**The band gap, electron affinity and ionisation energy of films with (11-20) faces that contain nitrogen from calculation**

The table below collects the band gap, electron affinity and ionisation energy of 12 films with (11-20) faces that contain nitrogen, all of which were calculated at the LDA level with CP2K 2026.2. The geometries entering these calculations stem from an earlier relaxation with PBEsol.

```
crystal           crystal structure   film  band gap (eV)  electron affinity (eV)  ionisation energy (eV)
YScAlN3(11-20)                 P3m1  9.5 Å           0.86                   2.610                    3.47
NaSnN(11-20)                 P6_3mc  6.6 Å           0.78                   2.783                    3.56
YAlN2(11-20)                   R-3m  6.4 Å           1.34                   2.218                    3.56
TiAlN2(11-20)                  P3m1  6.3 Å           0.37                   3.348                    3.71
ScGaN2(11-20)                  R-3m  9.3 Å           1.16                   3.220                    4.38
B2PN(11-20)                    P3m1  7.2 Å           0.97                   4.176                    5.14
AlGa4P2N3(11-20)                R3m  5.1 Å           0.83                   4.532                    5.36
Al2PN(11-20)                   P3m1  6.9 Å           1.48                   3.943                    5.42
In2PN(11-20)                   P3m1  5.7 Å           0.55                   4.899                    5.45
GaInN2(11-20)                  P3m1  8.4 Å           0.73                   5.032                    5.76
Ga3AlN4(11-20)                 P3m1  4.7 Å           1.41                   4.425                    5.84
ZnGeN2(11-20)                   R3m  4.8 Å           0.49                   5.422                    5.91
```

Taken together, the entries show the electron affinity growing with the ionisation energy in most cases, so that a higher ionisation energy mostly goes with a larger electron affinity. A counterexample is provided by Ga3AlN4(11-20), whose ionisation energy is higher than that of In2PN(11-20) (5.84 eV against 5.45 eV) while its electron affinity is smaller (4.425 eV against 4.899 eV). The highest ionisation energy in the set belongs to ZnGeN2(11-20) (5.91 eV), and the lowest to YScAlN3(11-20) (3.47 eV).